Calculated lattice parameter c and volume per atom for crystals of space group Cmce that contain gallium

For 7 crystals of space group Cmce that contain gallium, the lattice parameter c and volume per atom were calculated with PBE using VASP, and the table gives the results. Unlike the other columns, the mean atomic mass follows directly from the formula.

```
crystal    c (Å)  volume per atom (Å³)  mean atomic mass (u)
Ga          4.54                 20.30                 69.72
VGa2NiMo    5.17                 14.49                 69.01
Ba2Ga4Ni5   5.78                 18.39                 77.00
GaFeSn      6.36                 18.24                 81.43
Mn2GaSn2    6.66                 17.39                 83.40
V2GaSn2     6.77                 17.94                 81.81
VMnGaSn2    6.77                 17.78                 82.60
```

Where the mean atomic mass is higher, the lattice parameter c is usually larger too. The tendency fails for Mn2GaSn2 and V2GaSn2. Although Mn2GaSn2 has the higher mean atomic mass, 83.40 u against 81.81 u, its lattice parameter c of 6.66 Å is smaller than the 6.77 Å of V2GaSn2. Split by whether they contain tin, the crystals differ in mean lattice parameter c: 6.64 Å for those 4, 5.16 Å for the others.